# Band gap, formation energy and maximum zone-centre phonon frequency without LO shift for a set of crystals of space group I-4m2

The table below lists the band gap, formation energy and maximum zone-centre phonon frequency without LO shift of 9 crystals of space group I-4m2, as calculated with PBE in GPAW.

| crystal | band gap (eV) | formation energy (eV/atom) | max. phonon at Γ, no LO shift (cm⁻¹) |
|---|---|---|---|
| Ga2InBi3 | 0.000 | -0.0019 | 175.38 |
| In2TlP3 | 0.000 | -0.1116 | 303.25 |
| Ga3Sb2As | 0.000 | -0.2065 | 232.69 |
| AlIn2Sb3 | 0.000 | -0.1324 | 296.41 |
| AlGa2SbAs2 | 0.174 | -0.3060 | 345.33 |
| Al3Sb2As | 0.914 | -0.2482 | 342.31 |
| Al3AsP2 | 1.526 | -0.5789 | 431.14 |
| YTaO4 | 2.534 | -3.2008 | 690.20 |
| ScTaO4 | 2.704 | -3.1754 | 661.69 |

Of the crystals listed, YTaO4 has the highest maximum zone-centre phonon frequency without LO shift (690.20 cm⁻¹), while Ga2InBi3 has the lowest maximum zone-centre phonon frequency without LO shift (175.38 cm⁻¹). Crystals with a higher formation energy are generally found to have a lower maximum zone-centre phonon frequency without LO shift, although the trend is not followed in every case.

The trend does not hold for In2TlP3 and Ga3Sb2As: although In2TlP3 has the higher formation energy of the two (-0.1116 eV/atom against -0.2065 eV/atom), its maximum zone-centre phonon frequency without LO shift of 303.25 cm⁻¹ is higher than the 232.69 cm⁻¹ of Ga3Sb2As. If the crystals that contain gallium are taken separately, 3 in number, their mean maximum zone-centre phonon frequency without LO shift is found to be 251.13 cm⁻¹, compared with 454.17 cm⁻¹ for the remainder.